We calculate the density of states near the Fermi level and net spin moment per atom of 13 crystals of the Cu3Au type. We use PBE and run the calculations in SIESTA 5.4.2. The table below shows the results. All structures are first relaxed with PBEsol. Only then do we compute the values. The column of mean atomic mass needs no calculation. The formula determines it.

```
crystal  DOS within 0.2 eV of the Fermi level (states/eV per atom)  mean atomic mass (u)  net moment per atom (μB)
AlNi3                                                        0.841                    51                     0.188
TiCo3                                                        1.273                    56                     0.594
FeNi3                                                        0.698                    58                     1.193
Mn3Ge                                                        1.106                    59                     1.305
Fe3Ge                                                        0.705                    60                     1.610
Co3Mo                                                        0.804                    68                     0.155
Co3W                                                         0.920                    90                     0.000
Ni3Pt                                                        1.559                    93                     0.608
Co3Au                                                        1.029                    93                     1.298
MnPd3                                                        0.901                    94                     1.137
FePd3                                                        0.761                    94                     1.075
VPt3                                                         1.075                   159                     0.328
FePt3                                                        1.030                   160                     1.084
```

- In this table the net spin moment per atom and the density of states near the Fermi level show no clear relation.
- Fe3Ge has the largest net spin moment per atom in the table, at 1.610 μB. Co3W has the smallest, at 0.000 μB.
- Group the crystals. Those that contain iron (4 of them) average 1.240 μB in net spin moment per atom. The remaining ones average 0.624 μB.
- The series FeNi3 1.193 μB, FePd3 1.075 μB, FePt3 1.084 μB changes one element down a group. The net spin moment per atom rises at some steps and falls at others.